### Crystals of 5 elements, calculated minimum direct gaps

Set: 15 crystals of 5 elements. Quantities: minimum direct gaps. Source: GLLB-SC calculations in GPAW. The crystal structures were relaxed beforehand with PBE. The mean atomic mass was not computed in these runs. It is set by the composition.

```
crystal        structure  minimum direct gap (eV)  mean atomic mass (u)
KBe2BO3F2            R32                   10.933                 17.10
RbBe2BO3F2           R32                   10.781                 22.26
Sc2AlGaB2N6           Cm                    4.171                 24.36
KSrCO3F            P-6m2                    8.773                 29.39
Li2MgPbP2O8          P-3                    8.095                 31.09
YInSiGeO7             P1                    5.857                 37.86
NaLiTaNbO6            C2                    6.463                 39.98
Al3GaIn2P2N4          P1                    2.557                 41.52
BaSr2MgGe2O8       P-3m1                    6.818                 43.58
NaZrTiBiO6            Cm                    4.974                 46.71
Mg2Cd2P2BrCl          C2                    3.566                 56.34
BaTiSnPbO6      P4_2/mmc                    4.488                 60.71
AlGa3In4As2P6         Pm                    0.702                 64.44
CsRbSnBr2Cl4       I-4m2                    3.979                 70.97
Sr2Bi2BrClO4        Amm2                    5.683                 77.25
```

A higher mean atomic mass usually goes with a smaller minimum direct gap in this table. Not all pairs follow the trend. BaSr2MgGe2O8 has a higher mean atomic mass than Sc2AlGaB2N6 (43.58 u vs. 24.36 u). Its minimum direct gap is larger, though: 6.818 eV vs. 4.171 eV. Mean minimum direct gap: 10.162 eV for the 3 crystals that contain fluorine, 4.779 eV for the others. Of all entries, KBe2BO3F2 shows the largest minimum direct gap, 10.933 eV. At the other end is AlGa3In4As2P6, with 0.702 eV.